Calculated density, minimum optical phonon frequency and maximum zone-centre phonon frequency without LO shift for crystals that contain tellurium

This table collects 8 crystals that contain tellurium. Their density, minimum optical phonon frequency and maximum zone-centre phonon frequency without LO shift were calculated with UPET 0.3.1 at the PET-MAD-S 1.6+D3(BJ) level. The mean atomic mass is not a calculated result. It follows directly from the formula.

```
crystal       structure  density (g/cm³)  min. optical phonon at Γ (cm⁻¹)  mean atomic mass (u)  max. phonon at Γ, no LO shift (cm⁻¹)
W4TeS7               Cm              7.9                              118                  90.6                                411.28
PTeI               P3m1              5.3                               70                  95.2                                323.41
Ga3In3Te2Se4         Cm              5.4                               41                  93.7                                292.21
MgZn2CdTe4           Pm              5.3                               38                  97.2                                271.19
In2Ag2Te3Se          C2              5.9                               24                 113.4                                193.77
Zn2BeHg3Te6          Cm              6.9                               18                 125.6                                426.83
Cd3Hg2Te5           R3m              6.6                               13                 137.6                                157.53
GaBiTeSe2           R3m              6.9                              −37                 112.8                                189.33
```

As a rule of thumb for this set, the higher the minimum optical phonon frequency, the lower the mean atomic mass, with some exceptions. The trend does not hold for Zn2BeHg3Te6 and GaBiTeSe2. Zn2BeHg3Te6 has a higher minimum optical phonon frequency than GaBiTeSe2 (18 cm⁻¹ and −37 cm⁻¹). Its mean atomic mass of 125.6 u is still higher than the 112.8 u of GaBiTeSe2. The minimum optical phonon frequency spans from −37 cm⁻¹ for GaBiTeSe2 up to 118 cm⁻¹ for W4TeS7. Some entries in the phonon table may be negative. These are imaginary frequencies, and their presence means that the structure is not stable in this form.